This table collects calculated mean nearest-neighbour distance and transverse speed of sound for 14 crystals of space group Amm2, obtained with PBEsol as implemented in the unnamed plane-wave code.

```
crystal      mean nearest-neighbour distance (Å)  transverse speed of sound (km/s)
La2SiGe                                    2.843                             2.544
SrZrSi2                                    2.664                             3.105
In4As3P                                    2.594                             2.240
Ti2Pd3MoGe3                                2.528                             2.949
Al4As3P                                    2.416                             3.477
Ga4As3P                                    2.405                             3.005
Zr5HfAl2N2                                 2.371                             3.666
ZrHf3CN3                                   2.255                             3.838
Ta2WMoN4                                   2.185                             3.840
TaW2CN2                                    2.178                             3.868
ZrNb3CN3                                   2.175                             4.656
Ta5V3N8                                    2.127                             4.221
ScTaPb2O6                                  2.040                             2.426
ZrTiAl4O10                                 1.869                             4.702
```

On the whole, the transverse speed of sound runs against the mean nearest-neighbour distance, with a larger mean nearest-neighbour distance usually accompanied by a lower transverse speed of sound. For Zr5HfAl2N2 and ScTaPb2O6, the tendency is reversed. Although Zr5HfAl2N2 has the larger mean nearest-neighbour distance (2.371 Å against 2.040 Å), its transverse speed of sound of 3.666 km/s is higher than that of ScTaPb2O6, 2.426 km/s.

The 6 crystals that contain nitrogen have a mean transverse speed of sound of 4.015 km/s, while the others average 3.056 km/s. For transverse speed of sound, the extremes are ZrTiAl4O10 with 4.702 km/s and In4As3P with 2.240 km/s.